## Crystals that contain ruthenium: formation energy, mean nearest-neighbour distance, density of states near the Fermi level and Fermi velocity

This table holds the formation energy, mean nearest-neighbour distance, density of states near the Fermi level and Fermi velocity of 8 crystals that contain ruthenium. The numbers come from PBE+SOC calculations run in VASP.

| crystal | structure | formation energy (eV/atom) | mean nearest-neighbour distance (Å) | DOS within 0.2 eV of the Fermi level (states/eV per atom) | mean Fermi velocity (×10⁵ m/s) |
|---|---|---|---|---|---|
| GaRu | CsCl type | -0.260 | 2.62 | 0.9 | 4.5 |
| HfRu | CsCl type | -0.787 | 2.81 | 0.2 | 6.8 |
| NbRu | Cmmm | -0.042 | 2.67 | 1.3 | 4.4 |
| NbRu | CsCl type | -0.133 | 2.75 | 1.6 | 3.2 |
| NbRu | P4/mmm | -0.160 | 2.76 | 1.2 | 4.4 |
| VRu | CsCl type | -0.215 | 2.60 | 1.6 | 2.9 |
| TiRu | CsCl type | -0.738 | 2.67 | 0.3 | 7.0 |
| NbRu | R-3m | 0.083 | 2.78 | 1.3 | 4.0 |

The formation energy spans from -0.787 eV/atom for HfRu to 0.083 eV/atom for NbRu (R-3m). As a rule, a higher formation energy comes with a higher density of states near the Fermi level. There may be exceptions. Take NbRu (Cmmm) and VRu. The formation energy of NbRu (Cmmm) is higher (-0.042 eV/atom vs. -0.215 eV/atom), but its density of states near the Fermi level is lower (1.3 states/eV per atom vs. 1.6 states/eV per atom). This goes against the trend. Compare NbRu (R-3m) with NbRu (CsCl type) as well. The formation energy is 0.083 eV/atom for NbRu (R-3m) and -0.133 eV/atom for NbRu (CsCl type). So NbRu (R-3m) has the higher formation energy. But the density of states near the Fermi level of NbRu (R-3m) (1.3 states/eV per atom) is lower than that of NbRu (CsCl type) (1.6 states/eV per atom). This is a further exception.